## A table of elastic constant C33 and elastic constant C11 for crystals of space group P4/mmm

The table below gives the elastic constant C33 and elastic constant C11 for 18 crystals of space group P4/mmm. All numbers come from PBEsol calculations run in the unnamed plane-wave code.

```
crystal    C33 (GPa)  C11 (GPa)
ZrNbN2        649.83      499.4
TaCrC2        628.25      554.3
NbCrC2        606.93      518.9
WMoSi2Ge2     450.19      387.1
TiTaIr2       410.18      463.1
TiGaRu2       362.30      352.3
Mn6AlAgC2     360.65      423.9
Ba2HfNbO6     340.69      354.7
TiRuPb2O6     319.69      304.4
Ti2SnPbO6     319.19      318.7
NiAgRu2       285.75      346.9
TiNiSi2       282.34      214.6
Ba2VMnO6      278.99      290.2
Al2CoW        217.95      384.7
Sc3AuRu2      200.83      240.3
CoCuSn4       142.50      132.6
Hg3BN3        138.13      173.1
LaBi2ClO4      85.53      161.0
```

The table spans values of the elastic constant C11 from 132.6 GPa to 554.3 GPa. The top value is found for TaCrC2. The bottom value is found for CoCuSn4. Crystals with a higher elastic constant C11 tend to have a higher elastic constant C33 as well. This is a general trend and not a strict rule. Comparing Al2CoW and TiRuPb2O6 shows an exception. The elastic constant C11 is higher for Al2CoW (384.7 GPa) than for TiRuPb2O6 (304.4 GPa). The elastic constant C33, however, is lower for Al2CoW (217.95 GPa) than for TiRuPb2O6 (319.69 GPa).